The values of birefringence, volume per atom and refractive index in the table come from PBEsol calculations in VASP on 9 crystals that contain yttrium.

```
crystal,"birefringence, extraordinary less ordinary index",volume per atom (Å³),long-wavelength refractive index
YScN2 (R3m),-0.0230,16.01,2.6
Y2MgS4 (spinel),0.0000,24.06,2.4
Y4Hf3TiO14 (R-3m),0.0300,12.44,2.2
LaYAl2O6 (P4/mmm),-0.0021,10.33,2.2
LuYAl2O6 (P-3m1),-0.0498,11.37,2.0
Ba2YNbO6 (Fm-3m),0.0000,14.94,2.2
YV2BiO8 (I-4m2),0.2823,13.70,2.3
YVO4 (I4_1/amd),0.2099,13.15,2.1
CsYSe2 (R-3m),-0.2069,31.30,2.4
```

Where the refractive index is higher, the volume per atom is usually larger too. One exception involves LaYAl2O6 and YVO4. The refractive index of LaYAl2O6 is higher (2.2 against 2.1), but its volume per atom is smaller (10.33 Å³ against 13.15 Å³). Averaged over the 6 crystals that contain oxygen, the volume per atom comes to 12.65 Å³, against 23.79 Å³ for the rest.